## Defect formation energy, maximum shift of a host atom and outward shift of the neighbours for a set of point defects in crystals that contain sulfur

The table below lists the defect formation energy, maximum shift of a host atom and outward shift of the neighbours of 8 point defects in crystals that contain sulfur, calculated with PBE in VASP.

```
crystal	crystal structure	defect	defect formation energy (eV)	max. shift of a host atom (Å)	mean outward shift of neighbours (Å)
TaNbPdS6	–	S vacancy (site 5 of 6), sheet, cell of 26 atoms	1.387	0.25	0.147
HfTiS4	Pc	Hf-on-Ti antisite, cell of 24 atoms	-0.995	0.09	0.060
Mg4TeSeS2	P3m1	Mg vacancy (next to 3 S and 1 Se), cell of 31 atoms	4.807	0.16	0.059
Ge3SnSe3S	R3m	Ge vacancy (next to 3 S and 3 Se), cell of 31 atoms	0.542	0.46	0.044
Li8SeS3	Pm-3m	S vacancy, cell of 47 atoms	4.684	0.02	0.017
ZnS	zinc blende	Zn vacancy, cell of 31 atoms	4.097	0.05	-0.032
Sn2Pb3SeS4	Cm	Sn-on-Pb antisite (site 3 of 3), cell of 30 atoms	0.287	0.09	-0.040
KInP2S7	C2	S vacancy (site 4 of 4), cell of 32 atoms	0.563	0.67	-0.310
```

In this set of crystals, defect formation energy and maximum shift of a host atom do not appear to be related in any clear way. Of all entries, the S vacancy in KInP2S7 has the largest maximum shift of a host atom, at 0.67 Å, while the S vacancy in Li8SeS3 has the smallest maximum shift of a host atom, at 0.02 Å.

The defects are neutral, and their energies refer to atoms exchanged with the pure elements.